# Calculated elastic constant C12 and band gap for crystals that contain yttrium

The values in the table are computed ones: the elastic constant C12 and band gap of 8 crystals that contain yttrium, from r2SCAN runs in the unnamed plane-wave code. The mean atomic mass in the table is not a result of the calculations but follows directly from the formula.

<table>
<tr><th>crystal</th><th>mean atomic mass (u)</th><th>C12 (GPa)</th><th>band gap (eV)</th></tr>
<tr><td>YH2 (fluorite)</td><td>30</td><td>59</td><td>0.00</td></tr>
<tr><td>YAlN2 (P-6m2)</td><td>36</td><td>175</td><td>0.84</td></tr>
<tr><td>Y2Sc5InN8 (P4/mmm)</td><td>39</td><td>104</td><td>0.64</td></tr>
<tr><td>Y3InN4 (Pm-3m)</td><td>55</td><td>94</td><td>0.00</td></tr>
<tr><td>YIn2N3 (P-3m1)</td><td>60</td><td>111</td><td>1.36</td></tr>
<tr><td>YTiGa (P4/nmm)</td><td>69</td><td>73</td><td>0.00</td></tr>
<tr><td>LuYCu2 (Heusler)</td><td>98</td><td>54</td><td>0.00</td></tr>
<tr><td>YCd3 (Fm-3m)</td><td>107</td><td>56</td><td>0.00</td></tr>
</table>

Most crystals with a larger band gap also show a higher elastic constant C12, but this holds as a tendency rather than a rule. An example that breaks the trend is YIn2N3, which has a larger band gap than YAlN2 (1.36 eV and 0.84 eV) but an elastic constant C12 that is lower (111 GPa and 175 GPa). Averaged over the 4 crystals that contain nitrogen, the elastic constant C12 is 121 GPa. For the remaining crystals the average is 60 GPa.